# Table of Debye temperature and electronic permittivity for crystals that contain lithium

This exercise uses calculated data for 17 crystals that contain lithium. The table gives Debye temperature and electronic permittivity, obtained with PBEsol in VASP 6.6.1.

\begin{tabular}{lrrr}
\hline
crystal & structure & elastic Debye temperature (K) & electronic relative permittivity \\
\hline
NaLiAl2O4 & C2/m & 860.2 & 3.04 \\
Li2TiO3 & Immm & 841.3 & 5.45 \\
Li2TaPO6 & R3 & 755.1 & 4.66 \\
Li4SnO4 & Cmcm & 510.4 & 3.36 \\
Li4SeS & P4/mmm & 461.6 & 4.21 \\
LiAsO3 & R-3c & 376.5 & 3.89 \\
RbNaLi2O2 & Pmn2\_1 & 319.1 & 3.13 \\
Na5LiBr2Cl4 & C2 & 276.4 & 2.76 \\
KLiSe & P4/nmm & 271.3 & 4.12 \\
LiBiF6 & R-3 & 240.7 & 2.46 \\
Li4HI3 & Pm-3m & 239.8 & 4.31 \\
RbLiSe & P4/nmm & 221.2 & 4.21 \\
Li4I3Br & Pm-3m & 219.7 & 4.14 \\
K3LiBr4 & Pm-3m & 184.7 & 2.76 \\
LiAg3Cl4 & Pm-3m & 179.2 & 4.86 \\
CsLi3Br4 & Pm-3m & 177.7 & 3.05 \\
K3LiI4 & Pm-3m & 139.6 & 3.16 \\
\hline
\end{tabular}

Now we compare the electronic permittivity with the Debye temperature. In this table, no clear relation between them can be seen. Two crystals can match in the electronic permittivity and still differ in the Debye temperature. For NaLiAl2O4 and CsLi3Br4 the electronic permittivities are 3.04 and 3.05. The Debye temperatures are 860.2 K and 177.7 K. Some crystals here contain oxygen, namely 6 of them. Their Debye temperature averages 610.4 K. The rest average 237.4 K.